For this numerical experiment the densities of states near the Fermi level of 12 crystals of three elements were calculated with r2SCAN, using the unnamed plane-wave code, and the results are collected in the following table. The geometries entering the calculations had been obtained earlier by relaxation with PBE. The column giving the mean atomic mass is determined by the formula of each crystal rather than by the calculations.

```json
[
  {"crystal": "Ti2HgC2 (P4mm)", "mean atomic mass (u)": 64, "DOS within 0.2 eV of the Fermi level (states/eV per atom)": 0.262},
  {"crystal": "TaNb4P5 (R-3m)", "mean atomic mass (u)": 71, "DOS within 0.2 eV of the Fermi level (states/eV per atom)": 0.673},
  {"crystal": "TiMoN2 (P6_3/mmc)", "mean atomic mass (u)": 43, "DOS within 0.2 eV of the Fermi level (states/eV per atom)": 0.595},
  {"crystal": "Ti2MoN3 (Immm)", "mean atomic mass (u)": 39, "DOS within 0.2 eV of the Fermi level (states/eV per atom)": 0.438},
  {"crystal": "K2AgF4 (C2/m)", "mean atomic mass (u)": 37, "DOS within 0.2 eV of the Fermi level (states/eV per atom)": 0.598},
  {"crystal": "Bi3Sb4Br3 (C2/m)", "mean atomic mass (u)": 135, "DOS within 0.2 eV of the Fermi level (states/eV per atom)": 0.517},
  {"crystal": "BaVS3 (P6_3/mmc)", "mean atomic mass (u)": 57, "DOS within 0.2 eV of the Fermi level (states/eV per atom)": 0.454},
  {"crystal": "IrWO5 (Amm2)", "mean atomic mass (u)": 65, "DOS within 0.2 eV of the Fermi level (states/eV per atom)": 0.239},
  {"crystal": "La4BiSb (I4mm)", "mean atomic mass (u)": 148, "DOS within 0.2 eV of the Fermi level (states/eV per atom)": 1.220},
  {"crystal": "Ta2NbO6 (P-3m1)", "mean atomic mass (u)": 61, "DOS within 0.2 eV of the Fermi level (states/eV per atom)": 0.538},
  {"crystal": "NiRu2Si6 (Immm)", "mean atomic mass (u)": 48, "DOS within 0.2 eV of the Fermi level (states/eV per atom)": 0.332},
  {"crystal": "CoNi3Si4 (R3)", "mean atomic mass (u)": 43, "DOS within 0.2 eV of the Fermi level (states/eV per atom)": 0.257}
]
```

Across this table, the mean atomic mass and the density of states near the Fermi level show no clear relation to each other. The calculated density of states near the Fermi level reaches its largest value for La4BiSb, namely 1.220 states/eV per atom, and its smallest for IrWO5, namely 0.239 states/eV per atom.